# Crystals of space group R3m and their Fermi velocity and density of states near the Fermi level

We look at the Fermi velocity and density of states near the Fermi level of 13 crystals of space group R3m. The numbers are calculated, not measured. The method is PBE, and the program is CP2K 2026.2. Structure relaxation was done separately, with PBEsol. The mean atomic mass is not a calculated result. It follows directly from the formula.

```
crystal   mean atomic mass (u)  mean Fermi velocity (×10⁵ m/s)  DOS within 0.2 eV of the Fermi level (states/eV per atom)
HfWSnC                  123.26                           4.889                                                      0.498
BaHfSe2                 118.44                           1.982                                                      0.899
HgRuAs2                 112.88                           3.699                                                      0.814
CrCdTe2                 104.90                           3.545                                                      0.494
ZnPtAs2                 102.58                           6.000                                                      0.497
HfTiGe                   99.66                           2.332                                                      0.489
ZnCoTe2                  94.88                           3.724                                                      0.498
CdRuAs2                  90.83                           3.552                                                      0.834
ZnRuAs2                  79.07                           3.751                                                      0.735
ZnCoAsBr                 69.78                           3.505                                                      0.353
TiWPC                    68.67                           3.938                                                      0.519
TaPC2                    58.99                           2.550                                                      0.733
TaSiC2                   58.26                           3.809                                                      0.370
```

The range of the Fermi velocity runs from 1.982 ×10⁵ m/s for BaHfSe2 to 6.000 ×10⁵ m/s for ZnPtAs2. There is no clear tendency linking the Fermi velocity to the density of states near the Fermi level here. Compare CrCdTe2 with CdRuAs2. The Fermi velocity is almost equal, 3.545 ×10⁵ m/s against 3.552 ×10⁵ m/s. The density of states near the Fermi level, however, is 0.494 states/eV per atom against 0.834 states/eV per atom. The series ZnRuAs2 3.751 ×10⁵ m/s, CdRuAs2 3.552 ×10⁵ m/s, HgRuAs2 3.699 ×10⁵ m/s replaces one element by the next one down its group. The Fermi velocity shows no steady trend along it.